# Point defects in crystals that contain carbon: distance to the site's neighbours and change in volume per atom

All values in the following table come from CHGNet 0.3.0+D3(BJ) calculations in the chgnet package and give the distance to the site's neighbours and change in volume per atom of 8 point defects in crystals that contain carbon.

```
crystal	crystal structure	defect	mean distance to neighbours (Å)	change in volume (%)
CuCSN	R3m	B-doped, cell of 52 atoms	1.27	-1.16
SiSnC2	P-4m2	N-doped, cell of 32 atoms	2.05	-0.33
CaBe2CS	P3m1	P-doped, +1.2% biaxial strain in the (0001) plane, cell of 30 atoms	2.19	-0.18
Si6SnC7	R3m	4.76% B	2.10	0.72
SiC	P6_3mc	3.12% P	2.13	1.60
TiSiC2	P3m1	Sb-doped, cell of 48 atoms	2.09	1.80
CO2	P4_12_12	12.5% B	1.46	3.02
Si4SnC5	R3m	Sb-doped, cell of 30 atoms	2.11	3.46
```

The change in volume per atom does not follow the distance to the site's neighbours in any recognisable pattern across this set.